The table lists elastic constant C12 and Young's modulus for 17 crystals of four elements, all calculated with PET-OMAD-S in UPET 0.3.1.

| crystal | structure | C12 (GPa) | Young's modulus (GPa) |
|---|---|---|---|
| K2Ba3SrCa2 | R3m | 8.15 | 7.08 |
| Cs2GeI5Br | I4mm | 6.44 | 11.57 |
| AlTlHgTe4 | I-4 | 24.79 | 35.05 |
| AlGaAg2S4 | I-4 | 65.07 | 53.01 |
| ZnPb3Se2S2 | I4/mmm | 15.99 | 58.26 |
| Mg3Zn4HgS8 | R3m | 47.02 | 61.85 |
| Al4Bi2SbAs | P-42m | 36.60 | 63.54 |
| In5As2PN2 | R3m | 52.64 | 68.64 |
| Mg3Sn3SeS5 | P3m1 | 37.33 | 86.45 |
| AlGa2As2P | I-4m2 | 27.58 | 94.67 |
| Y3Sc2InP6 | P3m1 | 52.19 | 113.77 |
| Zr4Al2CN | P-3m1 | 71.55 | 203.29 |
| Hf4Ta5VSi6 | P3 | 147.24 | 207.44 |
| YNbBe2Ge2 | P-3m1 | 66.96 | 246.68 |
| Zr2HfNb2N5 | R3m | 142.84 | 354.84 |
| TaW4CN4 | P-6m2 | 217.39 | 418.43 |
| ZrHfMo4N6 | P312 | 196.72 | 449.86 |

Of the crystals listed, ZrHfMo4N6 had the highest Young's modulus, 449.86 GPa, and K2Ba3SrCa2 the lowest Young's modulus, 7.08 GPa. On the whole, a higher elastic constant C12 went with a higher Young's modulus in this table. The comparison of AlGaAg2S4 with AlGa2As2P ran the other way. With 65.07 GPa against 27.58 GPa, AlGaAg2S4 had the higher elastic constant C12, yet its Young's modulus of 53.01 GPa was lower than the 94.67 GPa of AlGa2As2P. Crystals that contain hafnium, 3 in all, averaged 337.38 GPa in Young's modulus, against 108.73 GPa for the remaining ones.